Sheets that contain iron: work function, maximum atomic spin moment and energy above the bulk

Listed here are work function, maximum atomic spin moment and energy above the bulk for 7 sheets that contain iron. They were obtained from calculations with GPAW at the PBE+D3(BJ) level.

| crystal | form | work function (eV) | max. spin moment of an atom (μB) | energy above the bulk (J/m²) |
|---|---|---|---|---|
| FeCoO4 | single layer | 7.5 | 2.0 | 0.3 |
| Mn2FeO6 | 2 layers | 7.2 | 2.8 | 0.3 |
| NbFeTe3 | 2 layers | 4.7 | 2.1 | 0.6 |
| Fe2TeSe | 2 layers | 4.7 | 1.8 | 0.6 |
| Ca2FeClO3 | single layer | 4.7 | 3.4 | 0.5 |
| FeTe | 2 layers | 4.3 | 2.0 | 0.6 |
| FeRuTeC | single layer | 4.2 | 1.4 | 0.6 |

FeCoO4 has the largest work function in this set (7.5 eV). The smallest value is that of FeRuTeC (4.2 eV). The energy above the bulk and the work function broadly move in opposite directions: a higher energy above the bulk usually comes with a smaller work function. Splitting the table by whether the crystals contain tellurium gives mean work functions of 4.5 eV for those 4 crystals and 6.5 eV for the others.